**Calculated formation energy, band gap and effective hole mass for crystals of space group R3m**

Below are 14 crystals of space group R3m. For each, the formation energy, band gap and effective hole mass are given. The values come from r2SCAN calculations in the unnamed code.

```
crystal	formation energy (eV/atom)	band gap (eV)	hole mass (mₑ)
AlGa3InAs5	-0.46	0.5	0.15
Zn5Cd2Te6S	-0.56	0.7	0.32
Zn5TeSeS3	-0.83	0.8	0.32
ZnPbTe2	-0.38	0.8	0.42
YSc3InN5	-1.65	0.9	0.42
Al7Sb3As4	-0.43	1.0	0.30
Zn5Cd2Te7	-0.54	1.4	0.31
Zn3Be2Te3Se2	-0.61	1.4	0.32
Zn3GaInO6	-1.79	1.6	1.08
CaAl4As4Se	-0.83	1.6	0.38
Zn2Cd2SeS3	-0.85	1.6	0.37
ZrTiPb2O6	-2.62	3.0	0.67
Si3SnO8	-2.52	3.9	2.18
TiSiO4	-3.08	4.2	1.52
```

The formation energy and the effective hole mass tend to move in opposite directions. A higher formation energy usually comes with a smaller effective hole mass. Not every pair fits. For ZnPbTe2 the formation energy is −0.38 eV/atom and the effective hole mass is 0.42 mₑ. For Zn5TeSeS3 they are −0.83 eV/atom and 0.32 mₑ. The effective hole mass of ZnPbTe2 is larger, although its formation energy is higher. Of the crystals listed, 4 contain oxygen. Mean effective hole mass: 1.36 mₑ. Mean for the remainder: 0.33 mₑ.